The table below lists the mean nearest-neighbour distance, surface energy, ionisation energy and electron affinity of 14 films that contain silicon, all calculated with r2SCAN in VASP 6.6.1.

| crystal | crystal structure | film | mean nearest-neighbour distance (Å) | surface energy (J/m²) | ionisation energy (eV) | electron affinity (eV) |
|---|---|---|---|---|---|---|
| HfSiO4(010) | Cmmm | 9.8 Å | 1.85 | 1.7 | 7.04 | 5.38 |
| NbSi2BiO8(100) | I-4m2 | 3.4 Å | 1.71 | 0.8 | 6.75 | 5.27 |
| CdSiTeC(11-20) | R3m | 5.8 Å | 2.06 | 0.5 | 5.33 | 4.44 |
| CdSiSbN(11-20) | P3m1 | 5.9 Å | 2.02 | 0.5 | 5.05 | 4.07 |
| Si6GeC(010) | Cm | 9.1 Å | 2.11 | 1.3 | 5.04 | 5.02 |
| Si2GeC(110) | I-42d | 8.8 Å | 1.99 | 1.7 | 4.90 | 4.80 |
| ZrSiS(100) | P4/nmm | 7.0 Å | 2.52 | 1.6 | 4.89 | 4.74 |
| Si3C(11-20) | P3m1 | 8.4 Å | 1.98 | 0.7 | 4.82 | 4.52 |
| SiGe2C(11-20) | P3m1 | 8.8 Å | 2.07 | 0.7 | 4.68 | 4.65 |
| ZrTiPt2Si2(100) | Pmn2_1 | 3.8 Å | 2.53 | 2.2 | 4.37 | 4.35 |
| TiSiC2(11-20) | P3m1 | 9.7 Å | 1.88 | 2.0 | 4.31 | 3.16 |
| Si2GeSnC2(100) | I-4m2 | 3.5 Å | 1.95 | 0.9 | 4.08 | 3.60 |
| ZrSiC2(11-20) | R3m | 4.9 Å | 1.93 | 1.7 | 3.62 | 3.56 |
| NaAlSi(100) | P4/nmm | 12.3 Å | 2.70 | 0.7 | 3.45 | 3.29 |

Among the crystals in the table, HfSiO4(010) has the highest ionisation energy, at 7.04 eV, and NaAlSi(100) the lowest, at 3.45 eV. The electron affinity and the ionisation energy tend to rise together: most crystals with a larger electron affinity also have a higher ionisation energy. The comparison of SiGe2C(11-20) with CdSiSbN(11-20) runs against this pattern. Although SiGe2C(11-20) has a larger electron affinity (4.65 eV versus 4.07 eV), its ionisation energy of 4.68 eV is lower than that of CdSiSbN(11-20) (5.05 eV).